Each row gives one of 12 lead-doped crystals, with the change in volume per atom and distance to the site's neighbours calculated with PBEsol in VASP.

| crystal | crystal structure | defect | change in volume (%) | mean distance to neighbours (Å) |
|---|---|---|---|---|
| CuAgS | Cmcm | Pb-doped, cell of 24 atoms | −1.1 | 2.914 |
| InCuSe2 | I-42d | Pb-doped, cell of 32 atoms | 1.3 | 2.811 |
| GaIn3P4 | R3m | Pb-doped, cell of 32 atoms | 1.5 | 2.649 |
| LaAlSi | I4_1md | Pb-doped, cell of 30 atoms | 2.1 | 2.622 |
| AlInAsP | P3m1 | Pb-doped, cell of 36 atoms | 2.3 | 2.745 |
| Cr2AlC | P6_3/mmc | Pb-doped, cell of 32 atoms | 2.4 | 2.779 |
| FeAs2 | Pnnm | Pb-doped, cell of 24 atoms | 3.0 | 2.589 |
| GaInN2 | I-42d | Pb-doped, cell of 32 atoms | 3.5 | 2.202 |
| TiO | NiAs type | Pb-doped, cell of 36 atoms | 4.8 | 2.469 |
| LiCrS2 | C2/m | Pb-doped, cell of 32 atoms | 5.4 | 2.632 |
| Al5InN6 | Cm | Pb-doped, cell of 24 atoms | 5.4 | 2.262 |
| Na2LiAlH6 | Fm-3m | Pb-doped, cell of 40 atoms | 13.7 | 2.119 |

- The largest change in volume per atom is found for Pb-doped Na2LiAlH6 and the smallest for Pb-doped CuAgS, with 13.7 % and −1.1 %.
- Crystals with a larger change in volume per atom tend to have a smaller distance to the site's neighbours, though not in every case.
- One exception is Pb-doped LiCrS2. It has a larger change in volume per atom than Pb-doped GaInN2, 5.4 % against 3.5 %, but a larger distance to the site's neighbours, 2.632 Å against 2.202 Å.